**Crystals of space group Fmmm that contain tungsten: minimum optical phonon frequency and mean nearest-neighbour distance**

This table records the minimum optical phonon frequency and mean nearest-neighbour distance calculated for 11 crystals of space group Fmmm that contain tungsten. The unnamed code was used with PBEsol throughout. Unlike the other columns, the mean atomic mass followed directly from the chemical formula.

| crystal | mean atomic mass (u) | min. optical phonon at Γ (cm⁻¹) | mean nearest-neighbour distance (Å) |
|---|---|---|---|
| VW2Si6 | 65.24 | 131.0 | 2.57 |
| W2MoSi6 | 70.24 | 138.7 | 2.59 |
| TaW2Si6 | 79.68 | 128.7 | 2.62 |
| NbW2Si6 | 69.90 | 129.8 | 2.62 |
| AlW2 | 131.55 | -74.7 | 2.68 |
| TiW2 | 138.52 | 119.9 | 2.71 |
| W2Mo3 | 131.11 | 87.3 | 2.71 |
| NbW2 | 153.53 | 121.3 | 2.72 |
| TaW2 | 182.88 | 119.9 | 2.73 |
| Ta3W2 | 182.11 | 70.1 | 2.74 |
| Nb3W2 | 129.28 | 73.2 | 2.74 |

The mean nearest-neighbour distance tended to follow the mean atomic mass. Crystals whose mean atomic mass was higher generally showed a larger mean nearest-neighbour distance. TiW2 and Nb3W2 went against this. With a mean atomic mass of 138.52 u, TiW2 exceeded Nb3W2, at 129.28 u, yet the mean nearest-neighbour distance of TiW2 was 2.71 Å and thus smaller than the 2.74 Å of Nb3W2. The phonon frequencies below included negative values. By convention these represented imaginary frequencies, and they marked the structure as not stable in this form.